# Volume per atom and density for a set of crystals that contain titanium

For 17 crystals that contain titanium, the table gives the volume per atom and density as obtained from PBEsol calculations carried out with VASP.

| crystal | structure | volume per atom (Å³) | density (g/cm³) |
|---|---|---|---|
| TiTa2NbC4 | Cmmm | 10.73 | 10.7 |
| TiTaNbN3 | P3m1 | 10.11 | 10.0 |
| TiTa2AlC2 | P3m1 | 12.84 | 9.9 |
| HfTiCuSb3 | Pmm2 | 20.09 | 9.0 |
| TiTaSi2 | Pmc2_1 | 14.74 | 8.0 |
| Ti2Co3Ni | Amm2 | 11.63 | 7.9 |
| HfTi4N5 | R-3m | 9.73 | 7.5 |
| Ti2Nb3CN4 | Immm | 10.14 | 7.2 |
| TiNb3C2 | Cm | 13.49 | 7.2 |
| La2TiNiO6 | P4/mmm | 11.52 | 6.9 |
| TiSn3O8 | Immm | 11.79 | 6.2 |
| Zr3Ti3N4 | Cm | 12.75 | 6.2 |
| Ti5NbN6 | P-3m1 | 9.50 | 6.1 |
| ZrHfTi2O8 | Imm2 | 11.44 | 6.0 |
| Ti6ZnNi | Pm-3 | 14.94 | 5.7 |
| Ti4C3N | R-3m | 9.76 | 5.1 |
| ZrTi2GeO8 | Cmmm | 10.71 | 5.0 |

No clear trend links the density to the volume per atom among the entries listed. The density of a crystal is its mean atomic mass divided by its volume per atom. With the mass in u and the volume in Å³, multiplying by 1.6605 gives the density in g/cm³. If we separate the 6 crystals that contain nitrogen from the others, their mean volume per atom is 10.33 Å³ against 13.08 Å³. Of the crystals listed, HfTiCuSb3 has the largest volume per atom, 20.09 Å³, and Ti5NbN6 the smallest, 9.50 Å³.